The minimum direct gaps given here for 6 crystals that contain lutetium came from PBE calculations run in VASP. The structures used here had first been relaxed with r2SCAN. No calculation was needed for the mean atomic mass, which followed from the formula.

```
crystal               minimum direct gap (eV)  mean atomic mass (u)
LuVO4 (I4_1/a)                          2.545                    48
LuInSi2O7 (C2)                          3.628                    42
Lu2Sc2Ga2InN7 (Imm2)                    1.082                    57
LuTaO4 (P-4m2)                          2.902                    70
LuScSi2O7 (C2)                          4.800                    35
LuYSi2O7 (C2)                           4.843                    39
```

A larger minimum direct gap tended to go with a lower mean atomic mass in this table. Not every pair followed it. LuTaO4 had a larger minimum direct gap than LuVO4 (2.902 eV against 2.545 eV), but a mean atomic mass of 70 u, which was higher than the 48 u of LuVO4. The 3 crystals that contain silicon averaged 4.424 eV in minimum direct gap, while all other crystals averaged 2.176 eV. The minimum direct gap ranged from 1.082 eV for Lu2Sc2Ga2InN7 to 4.843 eV for LuYSi2O7.